The minimum direct gaps below are computed values. We got them with PBE in CP2K, for 6 crystals of space group P-3m1. One thing to know: the crystal structures came from an earlier relaxation with rVV10. One column doesn't come from the calculations: the mean atomic mass. You get that from the formula.

```
crystal,minimum direct gap (eV),mean atomic mass (u)
In2Ge2O5,0.36,50.54
Lu2Ge2O5,0.87,63.91
WTeSe,1.19,130.14
Y2Ge2O5,0.91,44.79
W2TeSe3,1.24,122.03
MoTeSe,1.14,100.84
```

For the minimum direct gap, the two ends are W2TeSe3 at 1.24 eV and In2Ge2O5 at 0.36 eV. Now compare the minimum direct gap with the mean atomic mass. A larger minimum direct gap mostly comes with a higher mean atomic mass.

The trend isn't perfect. Compare Y2Ge2O5 with In2Ge2O5. Minimum direct gap: 0.91 eV and 0.36 eV. Mean atomic mass: 44.79 u and 50.54 u. So Y2Ge2O5 has the larger minimum direct gap, but its mean atomic mass is lower. There are 3 crystals here that contain selenium. On average their minimum direct gap is 1.19 eV, against 0.71 eV for the remaining ones.